# Change in volume per atom, maximum gap near the Fermi level and distance to the site's neighbours calculated for point defects in crystals that contain silicon

The table below gives change in volume per atom, maximum gap near the Fermi level and distance to the site's neighbours for 16 point defects in crystals that contain silicon. All values were obtained from r2SCAN calculations carried out in the unnamed plane-wave code.

```
crystal,crystal structure,defect,change in volume (%),max. gap near the Fermi level (eV),mean distance to neighbours (Å)
ZrSiO4,I4_1/a,"Ga-doped, cell of 60 atoms",1.048,4.68,1.8368
Si3GeO8,C2/m,12.5% F,7.509,2.64,1.9583
SiGe,P2_1,"B-doped, cell of 32 atoms",-2.636,0.60,2.1147
MoSiSn,P3_212,"Al-doped, cell of 27 atoms",-1.366,0.25,2.6993
Mg2Si2AsP3,C2,"Sb-doped, cell of 32 atoms",2.280,1.45,2.6340
MgSiO3,Pnma,"S-doped, cell of 40 atoms",4.510,5.08,2.1907
SiC,zinc blende,"Fe-doped, cell of 54 atoms",0.119,0.69,1.8978
SiGe3,R3m,"Al-doped, cell of 64 atoms",0.104,0.55,2.4434
Si,Cmcm,"Be-doped, cell of 36 atoms",-1.442,0.30,2.2349
TiSiC2,R3m,"Al-doped, cell of 28 atoms",1.214,1.58,2.0467
SiO2,P3_221,"Cd-doped, cell of 54 atoms",2.453,5.13,2.0614
ZnAl6SiN8,Pm,"O-doped, cell of 32 atoms",1.071,3.79,1.9944
SiSn6O8,F-43m,"Tl-doped, cell of 30 atoms",-1.174,1.37,2.3752
SiGeO4,Cmmm,"Al-doped, −1.5% biaxial strain in the (001) plane, cell of 48 atoms",0.544,4.27,1.8659
CdCuAgSiS4,I-4,"Cl-doped, cell of 32 atoms",2.477,1.08,2.8433
CdSiP2,I-42d,"Te-doped, cell of 32 atoms",2.146,1.43,2.7344
```

As a rule, though not without exceptions, the crystals with the larger changes in volume per atom also show the larger maximum gaps near the Fermi level. Compared with Al-doped SiGeO4, Cl-doped CdCuAgSiS4 has a larger change in volume per atom (2.477 % versus 0.544 %) but a maximum gap near the Fermi level that is smaller (1.08 eV versus 4.27 eV), contrary to the general tendency. The 6 crystals that contain oxygen have a mean maximum gap near the Fermi level of 3.86 eV, the others one of 1.17 eV. The maximum gap near the Fermi level ranges from 0.25 eV for Al-doped MoSiSn to 5.13 eV for Cd-doped SiO2.